**Calculated values of band gap and mean nearest-neighbour distance, films with (11-20) faces**

For 11 films with (11-20) faces, the band gap and mean nearest-neighbour distance were calculated with PBEsol in Quantum ESPRESSO. The results are given below.

| crystal | crystal structure | film | band gap (eV) | mean nearest-neighbour distance (Å) |
|---|---|---|---|---|
| LaRu3SiSb(11-20) | P-6m2 | 8.6 Å | 0.000 | 2.57 |
| LaCu2(11-20) | P6/mmm | 6.4 Å | 0.000 | 2.61 |
| TaC(11-20) | WC type | 7.6 Å | 0.000 | 2.14 |
| WMoN2(11-20) | P3m1 | 8.7 Å | 0.000 | 1.98 |
| ScBC(11-20) | P6_3/mmc | 4.4 Å | 0.000 | 1.86 |
| Cd5Te2SeS2(11-20) | R3m | 4.3 Å | 1.967 | 2.57 |
| AlP(11-20) | wurtzite | 3.9 Å | 2.143 | 2.30 |
| TaAgO3(11-20) | R-3c | 5.5 Å | 2.202 | 1.95 |
| ScGaHgO4(11-20) | R3m | 5.0 Å | 2.476 | 1.88 |
| LaOF(11-20) | R-3m | 4.0 Å | 3.720 | 2.28 |
| CsNbF6(11-20) | R-3 | 12.0 Å | 5.445 | 2.05 |

No consistent trend links the band gap to the mean nearest-neighbour distance across these crystals. Of the crystals in the table, LaCu2(11-20) has the largest mean nearest-neighbour distance, at 2.61 Å, and ScBC(11-20) has the smallest mean nearest-neighbour distance, at 1.86 Å.